Please find below the maximum atomic spin moment and lattice parameter a of 11 crystals of space group Im-3, which I calculated with PBE+U in VASP.

\begin{tabular}{lrr}
\hline
crystal & max. spin moment of an atom (μB) & a (Å) \\
\hline
LaCo3Rh4O12 & 2.1 & 7.52 \\
CaZn3Cr4O12 & 2.3 & 7.41 \\
MgMn4Ni3O12 & 3.0 & 7.28 \\
CaMn4Ni3O12 & 3.0 & 7.32 \\
SrMn4Ni3O12 & 3.3 & 7.40 \\
Cr3Sn4PbO12 & 3.7 & 7.91 \\
SrMn3Cr4O12 & 4.0 & 7.50 \\
LiMn4Fe3O12 & 4.3 & 7.42 \\
CaZr4Mn3O12 & 4.6 & 7.97 \\
SrMn3Sn4O12 & 4.6 & 7.94 \\
GdPt4Ge12 & 6.9 & 8.72 \\
\hline
\end{tabular}

The maximum atomic spin moment and the lattice parameter a tend to rise together: crystals with a larger maximum atomic spin moment mostly show a larger lattice parameter a. For SrMn4Ni3O12 and LaCo3Rh4O12 the tendency is reversed. The maximum atomic spin moment is 3.3 μB for SrMn4Ni3O12 and 2.1 μB for LaCo3Rh4O12, while the lattice parameter a is 7.40 Å and 7.52 Å, so that the lattice parameter a of SrMn4Ni3O12 is smaller despite its larger maximum atomic spin moment.

The tendency does not hold for LiMn4Fe3O12 and Cr3Sn4PbO12 either. Of these two, LiMn4Fe3O12 has the larger maximum atomic spin moment (4.3 μB versus 3.7 μB), and yet its lattice parameter a of 7.42 Å is smaller than that of Cr3Sn4PbO12, which is 7.91 Å. The maximum atomic spin moment ranges from 2.1 μB for LaCo3Rh4O12 to 6.9 μB for GdPt4Ge12.